The table below gives the outward shift of the neighbours and maximum shift of a host atom of 9 point defects in crystals that contain germanium, calculated with PBE in the unnamed plane-wave code.

```
crystal	crystal structure	defect	mean outward shift of neighbours (Å)	max. shift of a host atom (Å)
Si2GeC	Pmc2_1	Ge-on-Si antisite (site 1 of 2), cell of 32 atoms	0.1	0.079
Ni3IrSi2Ge2	I4mm	Ni-on-Ir antisite, cell of 32 atoms	0.0	0.076
Cu2GeSe3	Cc	Cu-on-Ge antisite, cell of 36 atoms	-0.1	0.110
SiGe3O8	P2/m	Si-on-Ge antisite (site 2 of 2), cell of 48 atoms	-0.1	0.091
Ta5Ge3	I4/mcm	Ge vacancy (9-fold site), cell of 31 atoms	-0.1	0.178
Pt8Si5Ge3	Pm	Pt vacancy (site 1 of 6), cell of 31 atoms	-0.1	0.289
Si7Ge8Sn	Cm	Si vacancy (site 5 of 7), cell of 31 atoms	-0.2	0.272
SiGe2Pb	Pmn2_1	Pb vacancy, cell of 31 atoms	-0.4	0.713
Si4Ge3Sn	P3m1	Sn vacancy, cell of 31 atoms	-0.5	0.612
```

Where the outward shift of the neighbours is larger, the maximum shift of a host atom is generally smaller. The Ge-on-Si antisite in Si2GeC is an exception: its outward shift of the neighbours is larger than that of the Ni-on-Ir antisite in Ni3IrSi2Ge2 (0.1 Å against 0.0 Å), yet its maximum shift of a host atom is larger (0.079 Å against 0.076 Å).